Each of the 6 point defects in crystals that contain hafnium in the table was calculated with rSCAN using GPAW 26.7.0, and the columns give their change in volume per atom and distance to the site's neighbours.

```
crystal     crystal structure                                         defect  change in volume (%)  mean distance to neighbours (Å)
ZrHfN2                  P-6m2                                          25% C                 2.108                            2.276
HfAl2             cubic Laves                                         25% Au                 0.929                            2.622
ZrHfTa2Si4               Pmm2  25% Nb, +2% biaxial strain in the (001) plane                −0.251                            2.874
HfO2                 P4_2/nmc                                          25% V                −1.767                            1.821
HfZn2             cubic Laves                                         25% Ta                −2.444                            3.008
HfN                 rock salt                                         25% Li                −4.588                            2.226
```

The change in volume per atom ranges from −4.588 % for HfN with 25% Li to 2.108 % for ZrHfN2 with 25% C. For these crystals, the distance to the site's neighbours and the change in volume per atom appear to be unrelated.